Films with (11-20) faces: mean nearest-neighbour distance, band gap and surface energy

Here we compare 7 films with (11-20) faces by their mean nearest-neighbour distance, band gap and surface energy. All values come from calculations with vdW-DF-C09 in SIESTA.

| crystal | crystal structure | film | mean nearest-neighbour distance (Å) | band gap (eV) | surface energy (J/m²) |
|---|---|---|---|---|---|
| AlN(11-20) | wurtzite | 9.4 Å | 1.8580 | 2.95 | 2.8 |
| HfTiC(11-20) | R3m | 6.3 Å | 2.0884 | 0.00 | 3.3 |
| NiAs(11-20) | NiAs type | 7.2 Å | 2.3452 | 0.00 | 1.4 |
| LaAl2Ge2(11-20) | P-3m1 | 6.5 Å | 2.6609 | 0.00 | 1.1 |
| YTlS2(11-20) | R-3m | 7.9 Å | 2.7288 | 1.80 | 0.9 |
| Tl2BrCl(11-20) | R-3m | 4.5 Å | 2.9899 | 3.75 | 0.2 |
| Y2In(11-20) | P6_3/mmc | 5.3 Å | 3.1964 | 0.00 | 1.2 |

When we move to crystals whose mean nearest-neighbour distance is larger, the surface energy mostly becomes lower. Y2In(11-20) runs against this tendency: its mean nearest-neighbour distance is larger than that of YTlS2(11-20) (3.1964 Å against 2.7288 Å), yet its surface energy is higher (1.2 J/m² against 0.9 J/m²). The mean nearest-neighbour distance ranges from 1.8580 Å for AlN(11-20) to 3.1964 Å for Y2In(11-20).